**Overview of minimum direct gap, electron affinity and mean nearest-neighbour distance in sheets that contain bromine**

This table collects calculated minimum direct gap, electron affinity and mean nearest-neighbour distance for 8 sheets that contain bromine, obtained with LDA in VASP.

```
crystal,form,minimum direct gap (eV),electron affinity (eV),mean nearest-neighbour distance (Å)
TiBrN,single layer,0.46,5.9,2.174
SbSBr,single layer,0.73,5.5,2.738
TiPbBr6,single layer,1.41,5.4,2.542
GaSBr,single layer,1.44,5.1,2.426
BiSBr,single layer,1.74,5.2,2.807
HgBr2,single layer,2.08,4.9,2.612
LuSBr,single layer,2.70,4.2,2.639
CdBr2,"parallel, Br over a deeper Br",2.97,4.3,2.743
```

The largest minimum direct gap in the table belongs to CdBr2 (2.97 eV), the smallest to TiBrN (0.46 eV). The electron affinity generally runs against the minimum direct gap: a larger minimum direct gap mostly comes with a smaller electron affinity. Compare BiSBr and GaSBr: the minimum direct gap is 1.74 eV for BiSBr and 1.44 eV for GaSBr, yet the electron affinity of BiSBr, 5.2 eV, is larger than that of GaSBr, 5.1 eV.